### Maximum gap near the Fermi level, substitution energy and distance to the site's neighbours of selected lead-doped crystals

Here are maximum gap near the Fermi level, substitution energy and distance to the site's neighbours of 6 lead-doped crystals. Every number comes from a PBE+D3(BJ) calculation in VASP 6.6.1.

| crystal | crystal structure | defect | max. gap near the Fermi level (eV) | substitution energy (eV) | mean distance to neighbours (Å) |
|---|---|---|---|---|---|
| MnBi2Te4 | R-3m | Pb-doped, cell of 28 atoms | 0.48 | -0.310 | 3.13 |
| Sb2SeSI2 | P2_1/m | Pb-doped, cell of 24 atoms | 1.43 | 0.185 | 2.88 |
| BiSbS2I2 | Pmc2_1 | Pb-doped, cell of 24 atoms | 1.57 | 0.577 | 2.87 |
| BiSBr | Pnma | Pb-doped, cell of 24 atoms | 1.80 | 0.899 | 2.91 |
| Al4Se3S | P3m1 | Pb-doped, +3% biaxial strain in the (0001) plane, cell of 32 atoms | 0.67 | 1.858 | 2.76 |
| Al2SeS | R3m | Pb-doped, cell of 28 atoms | 1.20 | 2.162 | 2.74 |

Of all entries, Pb-doped MnBi2Te4 has the largest distance to the site's neighbours, at 3.13 Å. Pb-doped Al2SeS has the smallest, at 2.74 Å. Sorting by distance to the site's neighbours roughly reverses the order by substitution energy, with a larger distance to the site's neighbours usually meaning a lower substitution energy. Pb-doped BiSBr and Pb-doped Sb2SeSI2 do not fit the tendency. The distance to the site's neighbours of Pb-doped BiSBr is larger (2.91 Å against 2.88 Å), while its substitution energy is higher (0.899 eV against 0.185 eV). The defects are neutral, and their energies are for atoms exchanged with the pure elements.